Crystals of space group I-4m2: minimum direct gap and mean nearest-neighbour distance

7 crystals of space group I-4m2. Columns: minimum direct gap and mean nearest-neighbour distance. Values calculated with PBE+D4, run in CP2K.

| crystal | minimum direct gap (eV) | mean nearest-neighbour distance (Å) |
|---|---|---|
| In3AsP2 | 0.187 | 2.5796 |
| Al3SbAs2 | 1.199 | 2.5049 |
| Zn2CdSe3 | 0.894 | 2.4938 |
| Al3Ga2As5 | 1.163 | 2.4519 |
| AlGa2As2P | 1.290 | 2.4122 |
| Al3AsP2 | 1.902 | 2.3833 |
| Ga3AsP2 | 1.233 | 2.3803 |

In most rows a larger mean nearest-neighbour distance goes with a smaller minimum direct gap. Al3SbAs2 vs Zn2CdSe3: the mean nearest-neighbour distance of Al3SbAs2 is larger (2.5049 Å vs 2.4938 Å), its minimum direct gap larger (1.199 eV vs 0.894 eV). Contrary to the trend.